Mean nearest-neighbour distance, net spin moment per atom and density of crystals that contain tin

For 7 crystals that contain tin, the table gives the mean nearest-neighbour distance, net spin moment per atom and density that PBEsol calculations in GPAW 26.7.0 yield.

| crystal | mean nearest-neighbour distance (Å) | net moment per atom (μB) | density (g/cm³) |
|---|---|---|---|
| Fe12SnPbBi2 (P-6m2) | 2.527 | 1.8 | 10.23 |
| FeRu2Sn (Heusler) | 2.663 | 1.0 | 10.76 |
| MnNi2Sn (Heusler) | 2.581 | 1.0 | 9.13 |
| FeAg2SnS4 (I-42m) | 2.347 | 0.5 | 4.90 |
| Co4GeSn (P-6m2) | 2.392 | 0.3 | 9.64 |
| Sr2MnSnO6 (I4/m) | 2.052 | 0.3 | 6.14 |
| Sr2VSnS6 (P-3m1) | 2.587 | 0.1 | 4.04 |

Crystals with a higher density mostly have a larger net spin moment per atom as well. Co4GeSn runs against this tendency: its density is higher than that of FeAg2SnS4 (9.64 g/cm³ against 4.90 g/cm³), yet its net spin moment per atom is smaller (0.3 μB against 0.5 μB). The net spin moment per atom ranges from 0.1 μB for Sr2VSnS6 to 1.8 μB for Fe12SnPbBi2.